## Computed minimum direct gaps for a set of crystals of two elements

Calculated values (PBE, VASP 6.6.1) of the minimum direct gaps are tabulated for 14 crystals of two elements. The crystal structures had been relaxed beforehand with PBEsol. The mean atomic mass requires no calculation beyond the formula.

```
crystal,structure,minimum direct gap (eV),mean atomic mass (u)
Cs2Te,Fdd2,2.199,131.1
Cs2Te,P6_3/mmc,1.861,131.1
PbBr2,rutile,2.666,122.3
ZrSe2,P4_2/nmc,0.507,83.1
HfO2,Pbca,4.059,70.2
SnF2,P2_12_12_1,3.798,52.2
SnF2,P4_12_12,3.798,52.2
SnO2,P3_221,1.885,50.2
Cu2O,Pn-3m,0.557,47.7
Zr3N4,I-43d,1.692,47.1
SrF2,fluorite,7.146,41.9
GeO2,P6_222,3.049,34.9
ZnF2,rutile,3.518,34.5
CaC2,C2/c,2.505,21.4
```

Sorting by the minimum direct gap gives no clear ordering of the mean atomic mass.